**Electron affinity and minimum direct gap of films that contain copper**

For 9 films that contain copper, this entry gives electron affinity and minimum direct gap as obtained from PBE+D3(BJ) calculations in CP2K. The geometries used here come from an earlier relaxation with PBEsol.

| crystal | crystal structure | film | electron affinity (eV) | minimum direct gap (eV) |
|---|---|---|---|---|
| CuSbS2(100) | Pnma | 9.0 Å | 4.7 | 0.67 |
| GaCuO2(11-20) | P6_3/mmc | 5.9 Å | 4.1 | 0.68 |
| InCuSe2(11-20) | P3m1 | 6.1 Å | 4.4 | 0.82 |
| AlCuSe2(110) | I-42d | 5.9 Å | 4.8 | 0.86 |
| CuAsS(010) | Pnma | 5.6 Å | 4.0 | 0.90 |
| GaCu2BS4(100) | I-4 | 7.6 Å | 4.1 | 1.20 |
| CuAgBr2(11-20) | R3m | 4.1 Å | 3.6 | 1.34 |
| CuCl(11-20) | wurtzite | 7.5 Å | 3.9 | 1.36 |
| GaCuSe2(110) | I-42d | 4.0 Å | 3.5 | 1.98 |

Of the crystals listed, AlCuSe2(110) has the largest electron affinity, 4.8 eV, and GaCuSe2(110) the smallest, 3.5 eV. Crystals with a larger electron affinity tend to have a smaller minimum direct gap. AlCuSe2(110) runs against this tendency: its electron affinity of 4.8 eV is larger than that of GaCuO2(11-20) (4.1 eV), yet its minimum direct gap, 0.86 eV, is larger than the 0.68 eV of GaCuO2(11-20).